### Values of volume per atom and maximum atomic spin moment for crystals that contain boron

Below are 8 crystals that contain boron with their volume per atom and maximum atomic spin moment. The values come from calculations with PBE+U, run in VASP 6.6.1. The mean atomic mass is not a calculated result. It follows from the formula.

| crystal | structure | mean atomic mass (u) | volume per atom (Å³) | max. spin moment of an atom (μB) |
|---|---|---|---|---|
| NiBF5 | P4/n | 23.50 | 11.46 | 1.9 |
| KNiBO3 | P2_12_12_1 | 26.10 | 13.55 | 1.8 |
| LaMn3B4O12 | R32 | 26.95 | 10.81 | 4.1 |
| LuVB2O6 | R-3 | 34.35 | 10.35 | 1.9 |
| EuB2C2 | P4_2/mmc | 39.52 | 11.79 | 6.7 |
| Rb3GdB2O6 | Pnnm | 44.27 | 16.52 | 6.8 |
| Eu2Fe17B3 | R-3m | 58.44 | 12.77 | 6.7 |
| GdRh4B4 | P4_2/nmc | 68.01 | 11.86 | 6.9 |

Most pairs of crystals follow one pattern. The one with the higher mean atomic mass also has the larger maximum atomic spin moment. One exception is KNiBO3 against NiBF5. KNiBO3 has the higher mean atomic mass (26.10 u against 23.50 u), but its maximum atomic spin moment is smaller: 1.8 μB against 1.9 μB. Of these crystals, GdRh4B4 has the largest maximum atomic spin moment, at 6.9 μB. KNiBO3 has the smallest maximum atomic spin moment, at 1.8 μB.